Band gap, mean nearest-neighbour distance and net spin moment per atom of crystals of space group R3m that contain sulfur

Using Quantum ESPRESSO 7.5 with PBEsol, we computed the band gap, mean nearest-neighbour distance and net spin moment per atom of 6 crystals of space group R3m that contain sulfur. The results are listed in the table.

| crystal | band gap (eV) | mean nearest-neighbour distance (Å) | net moment per atom (μB) |
|---|---|---|---|
| CrAgS2 | 0.50 | 2.375 | 0.750 |
| MnZnSeS | 0.00 | 2.562 | 1.214 |
| MnAlSbS | 0.00 | 2.425 | 1.240 |
| MnCdSeS | 0.00 | 2.637 | 1.247 |
| CaMnSeS | 0.00 | 2.678 | 1.248 |
| MnCdS2 | 0.31 | 2.415 | 1.250 |

I found that a larger mean nearest-neighbour distance usually went together with a smaller band gap. At the top end, the mean nearest-neighbour distance of CaMnSeS was 2.678 Å. At the bottom end was CrAgS2, with a mean nearest-neighbour distance of 2.375 Å. It was expected that the PBEsol band gaps would be smaller than measured values, as is usually the case.